The density of states near the Fermi level and mean nearest-neighbour distance of the 15 films with (111) faces in the following table are calculated values, obtained with LDA as implemented in CP2K.

```
crystal         crystal structure                     film  DOS within 0.2 eV of the Fermi level (states/eV per atom)  mean nearest-neighbour distance (Å)
V2Cr7(111)                      –    7 Å, V at the surface                                                       1.03                                2.286
Ni3Sb2As4(111)                  –  10 Å, Sb at the surface                                                       0.60                                2.477
SnSb2(111)                      –   8 Å, Sb at the surface                                                       0.66                                3.271
Ni3Bi2As4(111)                  –  10 Å, Bi at the surface                                                       0.64                                2.478
NiAs2(111)                      –  10 Å, As at the surface                                                       0.39                                2.446
Co(111)                       fcc                    4.0 Å                                                       0.79                                2.344
NiSi2(111)               fluorite                    9.4 Å                                                       0.31                                2.283
Cr(111)                         –   7 Å, Cr at the surface                                                       0.88                                2.245
Ni3Ge(111)             Cu3Au type                    8.1 Å                                                       1.22                                2.432
Ge2Sn(111)                      –   8 Å, Ge at the surface                                                       0.37                                2.937
Ni3As4P2(111)                   –   10 Å, P at the surface                                                       0.35                                2.440
Te(111)                     Pm-3m                    3.6 Å                                                       0.79                                2.823
Sc(111)                         –   8 Å, Sc at the surface                                                       2.35                                3.083
ScZr2(111)                      –   8 Å, Zr at the surface                                                       2.16                                3.059
Sn(111)                         –   8 Å, Sn at the surface                                                       0.47                                3.119
```

No consistent pattern links the mean nearest-neighbour distance to the density of states near the Fermi level among the crystals listed. Although the mean nearest-neighbour distance of NiAs2(111) (2.446 Å) is almost equal to that of Ni3Ge(111) (2.432 Å), their densities of states near the Fermi level differ markedly, at 0.39 states/eV per atom and 1.22 states/eV per atom.